## Results for films with (100) faces that contain oxygen: ionisation energy, mean nearest-neighbour distance and minimum direct gap

Here we have 13 films with (100) faces that contain oxygen. Their ionisation energy, mean nearest-neighbour distance and minimum direct gap were computed with r2SCAN, using the unnamed plane-wave code.

| crystal | crystal structure | film | ionisation energy (eV) | mean nearest-neighbour distance (Å) | minimum direct gap (eV) |
|---|---|---|---|---|---|
| Sr2TiO4(100) | I4/mmm | 3.9 Å | 4.3 | 2.048 | 3.518 |
| CdSn2O3(100) | C2/m | 4.6 Å | 4.4 | 2.081 | 1.099 |
| ZrO2(100) | P4_2/nmc | 5.4 Å | 5.0 | 2.063 | 3.079 |
| GaCuO2(100) | Pna2_1 | 13.3 Å | 5.0 | 1.853 | 0.423 |
| KAg2AsO4(100) | I-42m | 8.8 Å | 5.5 | 1.966 | 1.121 |
| Li2MgZrO4(100) | I-4m2 | 4.2 Å | 5.5 | 2.046 | 4.375 |
| SrBiIO2(100) | Cmcm | 8.8 Å | 5.7 | 2.454 | 1.365 |
| Pb3O4(100) | Pbam | 10.2 Å | 6.3 | 2.216 | 1.881 |
| SrCaTi2O6(100) | I-42m | 8.2 Å | 6.4 | 1.984 | 2.855 |
| ZrGeO4(100) | C2/m | 5.6 Å | 6.8 | 1.871 | 4.221 |
| ScTaO4(100) | Cmmm | 6.7 Å | 7.3 | 1.887 | 2.508 |
| LiGeBO4(100) | I-4 | 11.3 Å | 7.5 | 1.570 | 4.303 |
| MgBi2O6(100) | P4_2/mnm | 4.9 Å | 8.1 | 2.028 | 1.186 |

- The minimum direct gap runs from 0.423 eV for GaCuO2(100) up to 4.375 eV for Li2MgZrO4(100).
- For these crystals, the minimum direct gap does not follow the ionisation energy in any consistent way.
- Among the crystals that contain zirconium, 3 in number, the mean minimum direct gap is 3.892 eV. For the other crystals it is 2.026 eV.